### Volume per atom and shear modulus across crystals that contain tellurium

Below you'll find 13 crystals that contain tellurium with their volume per atom and shear modulus. These are calculated values. The method was MACE-MPA-0, run in MACE 0.3.16.

| crystal | structure | volume per atom (Å³) | shear modulus (GPa) |
|---|---|---|---|
| Ba3GeTe4 | Pm-3m | 40.7 | 16.55 |
| HgTe | zinc blende | 37.1 | 14.54 |
| ZnCdHgTe3 | Cm | 34.4 | 14.98 |
| LiInTe2 | R3m | 33.4 | 9.81 |
| GeSnBi4Te8 | C2/m | 32.9 | 8.36 |
| Sr5TeSe4 | I4/m | 32.5 | 26.00 |
| Zn2AlCuTe4 | I-42m | 29.1 | 20.90 |
| Ga4GeSb2Te | I-42m | 28.6 | 23.49 |
| Hf2TeS3 | Ima2 | 25.4 | 22.09 |
| Zn2CdTeS2 | Imm2 | 24.9 | 18.22 |
| LuTiTeO6 | P312 | 12.7 | 64.72 |
| FeNi2TeO6 | R3 | 11.1 | 65.42 |
| TeSO6 | R-3 | 9.9 | 126.38 |

For shear modulus, TeSO6 is at the top with 126.38 GPa. GeSnBi4Te8 is at the bottom with 8.36 GPa. Crystals with a larger volume per atom mostly have a lower shear modulus. It is a tendency, not a strict rule. Against this, Ba3GeTe4 has a larger volume per atom than GeSnBi4Te8 (40.7 Å³ against 32.9 Å³). Its shear modulus, 16.55 GPa, is higher than that of GeSnBi4Te8, 8.36 GPa. Likewise, Sr5TeSe4 and Zn2CdTeS2 do not follow it. For volume per atom, Sr5TeSe4 comes out at 32.5 Å³ and Zn2CdTeS2 at 24.9 Å³, so Sr5TeSe4 has the larger volume per atom. For shear modulus, Sr5TeSe4 gives 26.00 GPa and Zn2CdTeS2 gives 18.22 GPa, so the shear modulus of Sr5TeSe4 is higher.